**Copper interstitials: defect formation energy, maximum shift of a host atom and density of states near the Fermi level**

For 9 copper interstitials, the defect formation energy, maximum shift of a host atom and density of states near the Fermi level were calculated with PBEsol in Quantum ESPRESSO and are given in the table.

```json
[
  {"crystal": "Ga2PN", "crystal structure": "P3m1", "defect": "Cu interstitial, cell of 37 atoms", "defect formation energy (eV)": 1.53, "max. shift of a host atom (Å)": 0.54, "DOS within 0.4 eV of the Fermi level (states/eV per atom)": 0.08},
  {"crystal": "GaInAsN", "crystal structure": "P3m1", "defect": "Cu interstitial, cell of 37 atoms", "defect formation energy (eV)": 1.57, "max. shift of a host atom (Å)": 0.16, "DOS within 0.4 eV of the Fermi level (states/eV per atom)": 0.10},
  {"crystal": "Si4GeC3", "crystal structure": "Pmm2", "defect": "Cu interstitial, cell of 33 atoms", "defect formation energy (eV)": 2.59, "max. shift of a host atom (Å)": 0.47, "DOS within 0.4 eV of the Fermi level (states/eV per atom)": 0.10},
  {"crystal": "ScAs", "crystal structure": "rock salt", "defect": "Cu interstitial, cell of 33 atoms", "defect formation energy (eV)": 0.78, "max. shift of a host atom (Å)": 0.21, "DOS within 0.4 eV of the Fermi level (states/eV per atom)": 0.18},
  {"crystal": "HfCu2P2", "crystal structure": "P-3m1", "defect": "Cu interstitial, cell of 31 atoms", "defect formation energy (eV)": 1.15, "max. shift of a host atom (Å)": 0.10, "DOS within 0.4 eV of the Fermi level (states/eV per atom)": 0.19},
  {"crystal": "SrCuP", "crystal structure": "P6_3/mmc", "defect": "Cu interstitial, cell of 25 atoms", "defect formation energy (eV)": 2.52, "max. shift of a host atom (Å)": 0.44, "DOS within 0.4 eV of the Fermi level (states/eV per atom)": 0.23},
  {"crystal": "Cu2As", "crystal structure": "P4/nmm", "defect": "Cu interstitial, cell of 25 atoms", "defect formation energy (eV)": 0.95, "max. shift of a host atom (Å)": 0.23, "DOS within 0.4 eV of the Fermi level (states/eV per atom)": 0.30},
  {"crystal": "Cu", "crystal structure": "fcc", "defect": "Cu interstitial, cell of 28 atoms", "defect formation energy (eV)": 5.11, "max. shift of a host atom (Å)": 0.33, "DOS within 0.4 eV of the Fermi level (states/eV per atom)": 0.31},
  {"crystal": "RbTiPBr2", "crystal structure": "P-6m2", "defect": "Cu interstitial, cell of 36 atoms", "defect formation energy (eV)": -0.34, "max. shift of a host atom (Å)": 0.24, "DOS within 0.4 eV of the Fermi level (states/eV per atom)": 0.31}
]
```

No clear link between maximum shift of a host atom and density of states near the Fermi level appears here. All defects here are neutral. Energies are given for atom exchange with the pure elements.